The table lists the elastic constant C33, longitudinal speed of sound, elastic constant C12 and transverse speed of sound of 10 crystals of space group I-4, calculated with MACE-MPA-0 in MACE.

| crystal | C33 (GPa) | longitudinal speed of sound (km/s) | C12 (GPa) | transverse speed of sound (km/s) |
|---|---|---|---|---|
| HfSi4C5 | 254.60 | 7.717 | 127.3 | 4.047 |
| Zn2InPN4 | 194.11 | 6.476 | 108.3 | 3.579 |
| Ga4InP5 | 122.01 | 5.649 | 50.7 | 3.130 |
| VBeAg2Se4 | 55.92 | 3.641 | 46.2 | 1.712 |
| AlGa4As5 | 96.21 | 4.866 | 45.2 | 2.655 |
| AlCd2CuSe4 | 57.85 | 3.781 | 44.0 | 1.839 |
| In2CdTe4 | 36.88 | 2.773 | 18.6 | 1.527 |
| ZrWS4 | 27.86 | 2.481 | 15.9 | 0.957 |
| AlNO4 | 105.05 | 6.502 | 12.8 | 3.537 |
| BAsO4 | 108.78 | 5.491 | -15.1 | 3.497 |

For HfSi4C5 the transverse speed of sound is 4.047 km/s, the highest transverse speed of sound listed. For ZrWS4 it is 0.957 km/s, the lowest transverse speed of sound listed. A higher transverse speed of sound mostly goes with a higher longitudinal speed of sound in this table. Zn2InPN4 runs against this: its transverse speed of sound is higher than that of AlNO4 (3.579 km/s against 3.537 km/s), yet its longitudinal speed of sound is lower (6.476 km/s against 6.502 km/s).